The table lists the degrees of spin polarisation near the Fermi level of 12 crystals of three elements, as calculated with BLYP in SIESTA 5.4.2. All calculations were performed on structures previously relaxed with PBEsol. The mean atomic mass is included for reference and follows from the formula rather than from the calculations.

| crystal | structure | mean atomic mass (u) | degree of spin polarisation (%) |
|---|---|---|---|
| MnNi2Sn | Heusler | 73 | 29.6 |
| FeNi2Pt | Imma | 92 | 61.5 |
| FePd6Pt | P4/mmm | 111 | 29.3 |
| AlFe2Co | P4/mmm | 49 | 59.6 |
| FeCo6Pt | P4/mmm | 76 | 62.2 |
| Co4NiRh | P3m1 | 66 | 48.1 |
| Fe2CoPd5 | P4/mmm | 88 | 59.9 |
| FeCoPt2 | Pmmm | 126 | 62.4 |
| Fe2CoNi | P4/mmm | 57 | 76.7 |
| CoNiPd2 | P3m1 | 83 | 69.5 |
| NiMoSi | half-Heusler | 61 | 16.3 |
| CoNiPt2 | Pmmm | 127 | 52.0 |

The degree of spin polarisation near the Fermi level ranges from 16.3 % for NiMoSi to 76.7 % for Fe2CoNi. No clear relation between the mean atomic mass and the degree of spin polarisation near the Fermi level is seen in this table. The 8 crystals that contain cobalt have a mean degree of spin polarisation near the Fermi level of 61.3 %. For the others, the mean is 34.2 %.